Below are calculated Debye temperature, Fermi velocity, shear modulus and longitudinal speed of sound for 9 crystals that contain tin. The calculations used r2SCAN and ran in VASP 6.6.1.

\begin{tabular}{lrrrrr}
\hline
crystal & structure & elastic Debye temperature (K) & mean Fermi velocity (×10⁵ m/s) & shear modulus (GPa) & longitudinal speed of sound (km/s) \\
\hline
SnSe & P4\_2/mmc & 123 & 5.486 & 7.0 & 2.8 \\
NiAu2Sn & P4/mmm & 163 & 5.664 & 21.6 & 3.5 \\
GeSn & rock salt & 225 & 13.377 & 25.1 & 3.8 \\
AuPd2Sn & P4/mmm & 212 & 4.831 & 33.9 & 3.9 \\
CdSnAs2 & R-3m & 244 & 7.299 & 29.9 & 4.0 \\
SiSn & R-3m & 277 & 4.507 & 28.2 & 4.6 \\
Ni3Sn & Cu3Au type & 427 & 1.526 & 86.8 & 5.6 \\
ZrCo2Sn & Heusler & 418 & 5.195 & 87.2 & 5.6 \\
V2Sn & I4/mmm & 418 & 3.363 & 77.3 & 5.8 \\
\hline
\end{tabular}

Crystals with a higher longitudinal speed of sound mostly have a lower Fermi velocity. The rule is not strict, though. The tendency does not hold for GeSn and SnSe. With 3.8 km/s against 2.8 km/s, GeSn has the higher longitudinal speed of sound, but with 13.377 ×10⁵ m/s against 5.486 ×10⁵ m/s, its Fermi velocity is higher. GeSn has the highest Fermi velocity in the table, at 13.377 ×10⁵ m/s. Ni3Sn has the lowest, at 1.526 ×10⁵ m/s.